Films that contain potassium: electron affinity, minimum direct gap, ionisation energy and surface energy

For 13 films that contain potassium, the electron affinity, minimum direct gap, ionisation energy and surface energy were calculated with PBEsol, using Quantum ESPRESSO, and are given below.

```
crystal           crystal structure    film  electron affinity (eV)  minimum direct gap (eV)  ionisation energy (eV)  surface energy (J/m²)
KSbF6(001)                    Fm-3m  13.6 Å                    4.30                    5.287                     9.6                  0.073
KMo3Te3(0001)                P6_3/m   9.1 Å                    4.16                    0.252                     4.4                  0.852
KTcO4(001)                   I4_1/a   6.3 Å                    4.10                    3.489                     7.6                  0.146
KInTe2(101)                  I4/mcm  11.1 Å                    3.56                    1.317                     4.7                  0.369
KSn2AsBr2(11-20)              P-6m2   4.2 Å                    3.26                    1.459                     4.5                  0.215
KCdSb(100)                   P4/nmm   7.2 Å                    3.12                    0.263                     3.4                  0.395
K2Be2AsP(11-20)               P-6m2   7.6 Å                    2.25                    1.516                     3.8                  0.623
KLaC2O6(010)                     Cm   5.2 Å                    2.06                    4.197                     6.3                  0.330
KCSN(010)                      Pbcm  16.4 Å                    1.92                    4.129                     5.9                  0.181
KY2AgO4(010)                   C2/m   8.6 Å                    1.83                    2.575                     4.3                  1.058
K2GeF6(10-10)                 P-3m1   9.7 Å                    1.37                    6.054                     7.4                  0.204
K3Na2Cl5(010)                  Immm   9.1 Å                    1.35                    4.962                     6.3                  0.123
CsKS(110)              half-Heusler   5.5 Å                    1.25                    1.834                     3.1                  0.169
```

- Where the surface energy was higher, the minimum direct gap was usually smaller.
- The tendency did not hold for KLaC2O6(010) and CsKS(110). KLaC2O6(010) had a surface energy of 0.330 J/m² and a minimum direct gap of 4.197 eV, while CsKS(110) had 0.169 J/m² and 1.834 eV, so the higher surface energy came with the larger minimum direct gap.
- Another exception concerned KY2AgO4(010) and KInTe2(101). Although KY2AgO4(010) had the higher surface energy, at 1.058 J/m² against 0.369 J/m², its minimum direct gap was larger, at 2.575 eV against 1.317 eV for KInTe2(101).
- The calculated surface energy was highest for KY2AgO4(010) (1.058 J/m²) and lowest for KSbF6(001) (0.073 J/m²).